Below you will find 17 crystals that contain chlorine. Their band gaps were calculated with PBE+D3(BJ), and VASP was the program used. Before these calculations, the crystal structures had been relaxed with PBEsol. The mean atomic mass in the table is not a calculated result. It follows directly from the chemical formula.

| crystal | structure | mean atomic mass (u) | band gap (eV) |
|---|---|---|---|
| Ag6ICl5 | Cmmm | 79 | 0.67 |
| CuCl | wurtzite | 49 | 0.69 |
| Cs2AuSbCl6 | P4/mmm | 80 | 0.00 |
| KClO4 | Pnma | 23 | 5.69 |
| Au5BrCl4 | I4/mmm | 121 | 0.00 |
| Na2BrCl | P4/mmm | 40 | 4.64 |
| Hg2P3Cl | C2/c | 88 | 1.09 |
| CsPbCl3 | cubic perovskite | 89 | 1.94 |
| Cu5BrCl4 | I4/mmm | 54 | 0.40 |
| Na5BrCl4 | I4/mmm | 34 | 4.79 |
| AgCl | rock salt | 72 | 0.90 |
| KCl | rock salt | 37 | 5.30 |
| LiAuAsCl | Pmmn | 79 | 0.00 |
| La5Pb3Cl | P6_3/mcm | 150 | 0.00 |
| Li5BrCl4 | I4/mmm | 26 | 5.88 |
| Ag5BrCl4 | I4/mmm | 76 | 0.58 |
| CsAg3Cl4 | Pm-3m | 75 | 1.19 |

As a general pattern, the mean atomic mass tends to be lower where the band gap is larger. Some crystals may not follow it. Looking closely, CsPbCl3 and Cu5BrCl4 do not fit the pattern. The band gap is 1.94 eV for CsPbCl3 and 0.40 eV for Cu5BrCl4, while the mean atomic mass is 89 u for CsPbCl3 and 54 u for Cu5BrCl4, so the mean atomic mass of CsPbCl3 is higher.